The table below lists the elastic constant C12 and elastic constant C44 of 13 crystals of space group P6_3/mmc, as calculated with PET-OMat-S in UPET. Unlike the other columns, the mean atomic mass was taken from the formula rather than calculated.

| crystal | C12 (GPa) | C44 (GPa) | mean atomic mass (u) |
|---|---|---|---|
| Mg | 20.0 | 14.58 | 24.3 |
| Na2LiSn | 20.4 | 9.96 | 42.9 |
| GdAgPb | 43.7 | 33.29 | 157.4 |
| AlInTe3 | 45.4 | 13.48 | 104.9 |
| LiErTa | 48.5 | 20.39 | 118.4 |
| Li2AuP | 66.2 | 21.08 | 60.5 |
| FeRu3 | 136.9 | 145.68 | 89.8 |
| MnCoPb | 141.8 | 21.06 | 107.0 |
| NbVN2 | 159.8 | 224.04 | 43.0 |
| CrMoC2 | 169.3 | 280.12 | 43.0 |
| CeIrAs | 187.0 | 29.60 | 135.8 |
| Ta2NbN3 | 207.0 | 209.90 | 82.8 |
| TiRe2 | 227.4 | 32.57 | 140.1 |

On the whole, where the elastic constant C12 was higher, the elastic constant C44 was higher too. One exception was MnCoPb, whose elastic constant C12 of 141.8 GPa was higher than the 43.7 GPa of GdAgPb, while its elastic constant C44, 21.06 GPa, was lower than that of GdAgPb, 33.29 GPa.

The tendency was likewise broken by TiRe2 relative to NbVN2. With 227.4 GPa, the elastic constant C12 of TiRe2 was higher than the 159.8 GPa of NbVN2, whereas the elastic constant C44 of TiRe2 was lower, at 32.57 GPa compared with 224.04 GPa. The highest elastic constant C12 in the table was that of TiRe2 (227.4 GPa), and the lowest was that of Mg (20.0 GPa). Averaged over the 3 crystals that contain lithium, the elastic constant C12 was 45.0 GPa, and over the remaining ones 133.8 GPa.